## Crystals of space group P4/mmm that contain oxygen: maximum atomic spin moments

The table below covers 10 crystals of space group P4/mmm that contain oxygen. The maximum atomic spin moments in it were calculated with HSE06, using the unnamed code. The structures weren't relaxed again. They had been relaxed with PBEsol before. You get the mean atomic mass straight from the formula, so it isn't a calculated result.

| crystal | max. spin moment of an atom (μB) | mean atomic mass (u) |
|---|---|---|
| Ba2MnFeO6 | 3.50 | 48.1 |
| CaFeO2 | 3.21 | 32.0 |
| PrBi2IO4 | 1.86 | 93.7 |
| Sr2HfRuO6 | 0.61 | 55.1 |
| Sr3ZnFe2O6 | 3.41 | 44.7 |
| La2TiFeO6 | 1.56 | 47.8 |
| MgFeO2 | 3.23 | 28.0 |
| SrFeO2 | 3.34 | 43.9 |
| FeRuBi2O6 | 3.93 | 67.1 |
| ScFeBi2O6 | 2.45 | 61.5 |

- Among these crystals, FeRuBi2O6 has the largest maximum atomic spin moment, 3.93 μB, while Sr2HfRuO6 has the smallest, 0.61 μB.
- If you try to match maximum atomic spin moment against mean atomic mass, nothing systematic comes out here.
- In the series MgFeO2 3.23 μB, CaFeO2 3.21 μB, SrFeO2 3.34 μB, one element is swapped for the next one down its group, but the maximum atomic spin moment doesn't follow a steady direction.